Values of minimum direct gaps for crystals of three elements

Below are 13 crystals of three elements with their minimum direct gaps. The values come from calculations with PBE, run in SIESTA. The mean atomic mass needs no calculation. The formula alone fixes it.

```
crystal   structure  minimum direct gap (eV)  mean atomic mass (u)
Si7GeC8         R3m                     2.46                 22.83
TiSO5          Pnma                     2.12                 22.85
NaCuO2       Cmc2_1                     1.18                 29.63
ZnAl2S4      spinel                     2.51                 35.37
Ga3AlN4      Pmc2_1                     2.30                 36.52
NaRhO2         R-3m                     1.31                 39.47
KPd2O3         R-3m                     0.50                 49.99
Lu2Ti2O7      Fd-3m                     2.65                 50.70
Cs3TiF7      P4/mbm                     3.09                 52.69
RbReO4       I4_1/a                     4.30                 55.95
Al5Sb4P         R3m                     0.25                 65.29
PtSiS         P2_13                     1.57                 85.08
Mn2BiBr       P-6m2                     0.39                 99.69
```

The minimum direct gap ranges from 0.25 eV for Al5Sb4P to 4.30 eV for RbReO4. The mean atomic mass does not follow the minimum direct gap in any clear way.